**Data set: change in volume per atom, distance to the site's neighbours and maximum gap near the Fermi level of silicon-doped crystals that contain phosphorus**

This data set contains 10 silicon-doped crystals that contain phosphorus. For each, the unnamed code with PBEsol provides the calculated change in volume per atom, distance to the site's neighbours and maximum gap near the Fermi level.

```
crystal      crystal structure                                                                defect  change in volume (%)  mean distance to neighbours (Å)  max. gap near the Fermi level (eV)
AlIn4As2P3                 R3m                                            Si-doped, cell of 30 atoms                  0.38                           2.5396                                 0.2
Al4SbP3                     Cm                                            Si-doped, cell of 32 atoms                  0.55                           2.4082                                 0.4
Al4Ga4As3P5                 Cm                                            Si-doped, cell of 32 atoms                  0.63                           2.3965                                 1.0
Ga5As3P2                   R3m                                            Si-doped, cell of 40 atoms                 -0.22                           2.3746                                 0.6
Al5GaAs2P4                P3m1                                            Si-doped, cell of 48 atoms                 -0.47                           2.3578                                 1.1
AlGa3SbAsP2               Aem2                                            Si-doped, cell of 32 atoms                 -0.50                           2.3417                                 0.4
AlIn3P4                  P-43m                                            Si-doped, cell of 32 atoms                 -0.11                           2.3043                                 1.1
CdGeP2                   I-42d                                            Si-doped, cell of 40 atoms                 -0.55                           2.2615                                 0.9
InPS4                       C2  Si-doped, +0.75% biaxial strain in the (100) plane, cell of 30 atoms                 -0.42                           2.1238                                 2.2
KPH2O4                    Fdd2                                            Si-doped, cell of 32 atoms                  2.63                           1.6420                                 5.4
```

At 2.5396 Å, the distance to the site's neighbours of Si-doped AlIn4As2P3 is the largest in the table. Si-doped KPH2O4 sits at the other end with 1.6420 Å. As a rule, though not without exceptions, the maximum gap near the Fermi level is smaller where the distance to the site's neighbours is larger.

Si-doped Al4Ga4As3P5 breaks the pattern relative to Si-doped AlGa3SbAsP2. Its distance to the site's neighbours is larger (2.3965 Å against 2.3417 Å), while its maximum gap near the Fermi level is larger (1.0 eV against 0.4 eV). For the 6 crystals that contain aluminium, the distance to the site's neighbours averages 2.3914 Å, compared with 2.1005 Å for the rest.